### Calculated distance to the site's neighbours and change in volume per atom of point defects in crystals that contain antimony

Below are the calculated distance to the site's neighbours and change in volume per atom of 17 point defects in crystals that contain antimony. All values were obtained with PBE in the unnamed plane-wave code.

| crystal | crystal structure | defect | mean distance to neighbours (Å) | change in volume (%) |
|---|---|---|---|---|
| In3TlBi3Sb | Amm2 | 16.7% Zn | 2.9321 | -1.85 |
| La4BiSb3 | Pm-3m | S-doped, cell of 32 atoms | 3.1652 | -1.76 |
| Bi5Sb3 | R3m | 10% Sn | 2.9856 | -1.64 |
| Al2GaInSb4 | P-4m2 | 3.12% Ge | 2.5768 | -0.70 |
| Ga4Bi3Sb | I4mm | S-doped, cell of 32 atoms | 2.5514 | -0.67 |
| Al2Ga4InSb7 | Cm | Zn-doped, cell of 28 atoms | 2.6619 | -0.52 |
| Ga3InSb2As2 | P3m1 | Be-doped, +1.6% biaxial strain in the (0001) plane, cell of 32 atoms | 2.4833 | -0.50 |
| BaCaCd4Sb4 | P2/m | 12.5% Ga | 3.1111 | -0.28 |
| AlGa3Sb2P2 | Cm | Sn-doped, cell of 32 atoms | 2.6167 | -0.17 |
| InB3Sb2P2 | R3m | Sn-doped, cell of 32 atoms | 2.4583 | 0.20 |
| RhSb3 | Im-3 | 4.17% Pb | 2.8739 | 0.66 |
| Mg6BiSbAs2 | Fmm2 | Se-doped, cell of 50 atoms | 2.8520 | 0.81 |
| AlGa2In5Sb8 | Amm2 | 10% Sn | 2.8963 | 0.85 |
| In3Sb2As | Imm2 | Se-doped, cell of 30 atoms | 2.8276 | 1.13 |
| In4Sb3As | P-43m | Pb-doped, cell of 32 atoms | 2.9486 | 1.15 |
| BaPd2BiSb | Pmm2 | 25% Au | 2.8474 | 2.05 |
| GaB2Sb2As | P3m1 | Si-doped, cell of 24 atoms | 2.5479 | 4.43 |

No consistent relation between the distance to the site's neighbours and the change in volume per atom is apparent here. For the 5 crystals that contain arsenic, the mean change in volume per atom is 1.40 %. For the remaining crystals it is -0.32 %. The change in volume per atom ranges from -1.85 % for In3TlBi3Sb with 16.7% Zn to 4.43 % for Si-doped GaB2Sb2As. Although S-doped Ga4Bi3Sb and Si-doped GaB2Sb2As differ little in distance to the site's neighbours, with 2.5514 Å and 2.5479 Å, the change in volume per atom is -0.67 % for S-doped Ga4Bi3Sb and 4.43 % for Si-doped GaB2Sb2As.